# Crystals of four elements: volume per atom, effective electron mass and effective hole mass

The table below covers 10 crystals of four elements and gives the volume per atom, effective electron mass and effective hole mass of each. PBEsol calculations in VASP supply every value.

```
crystal,structure,volume per atom (Å³),electron mass (mₑ),hole mass (mₑ)
Mg5CdTe5Se,Cm,32.3,0.2,0.463
AlInAu2S4,P222_1,21.9,0.2,1.037
In4TeSeS2,Pm,26.0,0.3,0.359
Mg2AlGa3O8,Cm,10.1,0.3,2.083
Th2PIO2,P4mm,21.0,0.3,0.329
RbSn2Sb3O12,R-3,16.6,0.4,5.648
ScIn2BiO6,P-3m1,14.0,0.4,1.583
La2SiGeO7,Cm,15.2,0.5,1.504
LaSc2S4Cl,P4/mmm,27.8,0.7,0.607
Y2ZrPbO6,R32,14.7,0.9,2.888
```

Mg2AlGa3O8 shows the smallest volume per atom (10.1 Å³), while Mg5CdTe5Se shows the largest (32.3 Å³). A larger effective hole mass generally goes with a smaller volume per atom in this table. RbSn2Sb3O12 breaks the pattern relative to ScIn2BiO6. Its effective hole mass is larger (5.648 mₑ against 1.583 mₑ), while its volume per atom is larger (16.6 Å³ against 14.0 Å³). Averaged over the 6 crystals that contain oxygen, the volume per atom comes to 15.3 Å³. The other crystals give a mean of 27.0 Å³.